# Mean nearest-neighbour distance, density and formation energy in a set of crystals of space group Cm that contain germanium

For 9 crystals of space group Cm that contain germanium, the mean nearest-neighbour distance, density and formation energy were calculated with r2SCAN using the unnamed code, and the results are given below. The mean atomic mass was not calculated with the method above. It follows from the chemical formula.

| crystal | mean nearest-neighbour distance (Å) | density (g/cm³) | mean atomic mass (u) | formation energy (eV/atom) |
|---|---|---|---|---|
| Al2SiGeO7 | 1.696 | 3.9 | 24.2 | −2.77 |
| Ga2SiGeO7 | 1.710 | 4.8 | 32.0 | −2.21 |
| In2SiGeO7 | 1.754 | 5.4 | 40.2 | −2.17 |
| SiGe3Sn2N8 | 1.944 | 6.6 | 42.5 | −0.09 |
| Si7Ge4Pb | 2.395 | 4.3 | 57.9 | 0.12 |
| Si3Ge4Sn2C | 2.275 | 4.9 | 62.4 | 0.25 |
| Zr4SiGe7 | 2.667 | 6.9 | 75.1 | −0.63 |
| Cu2GeTe3 | 2.560 | 6.0 | 97.1 | −0.07 |
| Ge2Bi2Te4Se | 2.800 | 6.5 | 128.1 | −0.13 |

- Crystals with a larger mean nearest-neighbour distance mostly have a higher mean atomic mass as well.
- An exception is Si7Ge4Pb, whose mean nearest-neighbour distance of 2.395 Å is larger than that of Si3Ge4Sn2C (2.275 Å), while its mean atomic mass, 57.9 u, is lower than that of Si3Ge4Sn2C, 62.4 u.
- The largest mean nearest-neighbour distance belongs to Ge2Bi2Te4Se, at 2.800 Å, while Al2SiGeO7 has the smallest, at 1.696 Å.
- For Al2SiGeO7 1.696 Å, Ga2SiGeO7 1.710 Å, In2SiGeO7 1.754 Å, one element goes down its group from crystal to crystal, and each step raises the mean nearest-neighbour distance.

These calculations do not show whether all of these crystals can be made, and some of them exist only on paper.